Change in volume per atom and maximum gap near the Fermi level of point defects in crystals that contain zinc from calculation

Calculated change in volume per atom and maximum gap near the Fermi level of 6 point defects in crystals that contain zinc are collected in the table. All values were obtained with PBEsol+U in Quantum ESPRESSO.

```
crystal    crystal structure                                            defect  change in volume (%)  max. gap near the Fermi level (eV)
MgZn2CdO4                 Pm                                             25% N                   0.5                                0.32
ZnTe                   I-4m2   25% Cl, +1.2% biaxial strain in the (001) plane                  -2.2                                0.92
ZnS                 wurtzite  25% Br, −0.5% biaxial strain in the (0001) plane                   9.7                                0.93
BaZn2O3                 Immm                                            25% In                   6.7                                1.14
MgZnO2                 P-6m2                                             25% N                   2.1                                1.16
ZnO                 wurtzite                                            25% Mg                  -0.2                                1.61
```

No systematic trend connects the maximum gap near the Fermi level with the change in volume per atom in the table.